Debye temperature, elastic constant C13, formation energy and elastic constant C33 of crystals of space group P4/mmm: Calculated Values

This table covers 19 crystals of space group P4/mmm. Their Debye temperature, elastic constant C13, formation energy and elastic constant C33 come from PET-MAD-S 1.6 calculations run in UPET.

```
crystal    elastic Debye temperature (K)  C13 (GPa)  formation energy (eV/atom)  C33 (GPa)
KWN2F                             561.48         33                     -1.0194     232.99
NbPtRu2                           440.16        189                     -0.4458     369.74
TaAlRu2                           433.51         94                     -0.7355     409.99
Al2CuIr                           410.41        125                     -0.6386     177.53
RbMg2TlF6                         399.96         43                     -3.3333     128.58
CuGePF                            391.79         59                     -0.5758     310.15
Ti3Al2W                           390.04         91                     -0.2973     178.52
AlMo3                             367.13        171                     -0.0362     260.65
Na2ClF                            364.61         13                     -2.3961      76.50
Ge2SeS                            316.64          9                     -0.1422     154.18
TaVRu2                            307.88        144                     -0.3300     304.91
MgZr2Ti                           271.52         57                      0.0490     103.38
In2SbP                            264.98         29                      0.0200     136.46
LaSc2S4Br                         242.35         33                     -2.1626      75.49
MgZn3Sb2S                         237.78         23                     -0.0552     139.37
LuIn2Si                           228.87         46                     -0.2979      94.92
ZrAg5                             225.75         81                     -0.0056     115.96
LaPd2Sn                           161.70         60                     -0.6951     103.27
LaSnPb2                           134.99         28                     -0.5760      53.39
```

TaAlRu2 has the highest elastic constant C33, 409.99 GPa, while LaSnPb2 has the lowest, 53.39 GPa. Crystals with a higher Debye temperature mostly have a higher elastic constant C33 as well. RbMg2TlF6 and TaVRu2 run against this tendency: RbMg2TlF6 has the higher Debye temperature (399.96 K against 307.88 K), yet its elastic constant C33 is lower, 128.58 GPa against 304.91 GPa. The Debye temperature barely differs between AlMo3 (367.13 K) and Na2ClF (364.61 K), while the elastic constant C33 does: 260.65 GPa against 76.50 GPa.